**Calculated values of energy above the bulk and minimum direct gap, sheets that contain molybdenum**

For 9 sheets that contain molybdenum, the energy above the bulk and minimum direct gap were calculated with PBE+D3(BJ) in GPAW. The results are given below.

```
crystal             form  energy above the bulk (J/m²)  minimum direct gap (eV)
ZrMoTeO8    single layer                          0.49                      3.3
Ta2Mo2O11       2 layers                          0.49                      2.7
TaNbMo2O11      2 layers                          0.49                      2.3
V2MoSiO10       2 layers                          0.52                      1.8
W2Mo2Se3S5      2 layers                          0.57                      1.4
W2Mo2Te3S5      2 layers                          0.50                      1.3
WMoSe4          5 layers                          0.60                      1.1
WMo2S6          3 layers                          0.57                      1.0
MoAsBr      single layer                          0.73                      0.7
```

Of the crystals listed, 4 contain oxygen. Their mean energy above the bulk is 0.50 J/m², while the others average 0.59 J/m². As a rule, the minimum direct gap falls as the energy above the bulk rises, although individual crystals deviate. The tendency does not hold for V2MoSiO10 and W2Mo2Te3S5. Although V2MoSiO10 has a higher energy above the bulk (0.52 J/m² against 0.50 J/m²), its minimum direct gap is larger (1.8 eV against 1.3 eV).